Listed here are 10 crystals with the hcp structure together with their minimum optical phonon frequency and density of states near the Fermi level, which were computed with optB88-vdW using VASP.

| crystal | min. optical phonon at Γ (cm⁻¹) | DOS within 0.2 eV of the Fermi level (states/eV per atom) |
|---|---|---|
| Ag | 61 | 0.28 |
| Al | 111 | 0.44 |
| In | 32 | 0.47 |
| Li | 102 | 0.49 |
| Sn | 30 | 0.55 |
| Os | 158 | 0.63 |
| Co | 151 | 0.90 |
| Ir | 117 | 1.26 |
| Ta | −65 | 1.29 |
| Sc | 131 | 1.94 |

Of all the crystals in the table, Sc shows the highest density of states near the Fermi level (1.94 states/eV per atom) and Ag the lowest (0.28 states/eV per atom). Within this set, knowing the minimum optical phonon frequency of a crystal says little about its density of states near the Fermi level. As is customary, imaginary phonon frequencies appear in the table as negative numbers, and each of them signals that the structure cannot be stable as it stands.